### Table of maximum gap near the Fermi level, outward shift of the neighbours and maximum shift of a host atom for point defects in crystals that contain selenium

The table lists the maximum gap near the Fermi level, outward shift of the neighbours and maximum shift of a host atom of 9 point defects in crystals that contain selenium, calculated with PBE+D3(BJ) in GPAW.

```
crystal	crystal structure	defect	max. gap near the Fermi level (eV)	mean outward shift of neighbours (Å)	max. shift of a host atom (Å)
Ga2In2Se3S	P3m1	S-on-Se antisite (site 1 of 3), −0.5% biaxial strain in the (0001) plane, cell of 32 atoms	0.58	0.0	0.02
Sn2SeS3	P3m1	Se-on-Sn antisite (next to 3 S and 3 Se), −1% biaxial strain in the (0001) plane, cell of 24 atoms	0.89	0.0	0.04
WMoSe4	P-6m2	Mo vacancy, +0.75% biaxial strain in the (0001) plane, cell of 23 atoms	0.23	-0.1	0.06
Ga4Te2SeS	P3m1	S-on-Te antisite (site 2 of 2), cell of 32 atoms	0.45	-0.1	0.09
W3MoSe7S	P3m1	Se vacancy (site 4 of 7), cell of 35 atoms	0.47	-0.1	0.09
Ga2SeS	P3m1	S vacancy (site 4 of 4), cell of 47 atoms	0.52	-0.3	0.32
Ga6TeSe5	Cm	Ga vacancy (site 6 of 6), cell of 35 atoms	0.88	-0.3	1.18
Ga4TeSe3	P3m1	Ga vacancy (site 1 of 4), cell of 31 atoms	0.54	-0.5	1.25
GaSe	R3m	Ga vacancy (site 2 of 2), −1% biaxial strain in the (0001) plane, cell of 27 atoms	1.16	-0.4	1.26
```

Crystals with a larger outward shift of the neighbours generally had a smaller maximum shift of a host atom, although the trend was not strict. The trend was broken by the Ga vacancy in GaSe and the Ga vacancy in Ga4TeSe3: although the outward shift of the neighbours was larger for the Ga vacancy in GaSe (-0.4 Å) than for the Ga vacancy in Ga4TeSe3 (-0.5 Å), the maximum shift of a host atom of the Ga vacancy in GaSe was larger, at 1.26 Å against 1.25 Å. Averaged over the 5 crystals that contain sulfur, the maximum shift of a host atom was 0.11 Å, whereas the average over the rest was 0.94 Å. With 1.26 Å, the Ga vacancy in GaSe showed the largest maximum shift of a host atom of all entries. At the other end, the maximum shift of a host atom of the S-on-Se antisite in Ga2In2Se3S was 0.02 Å.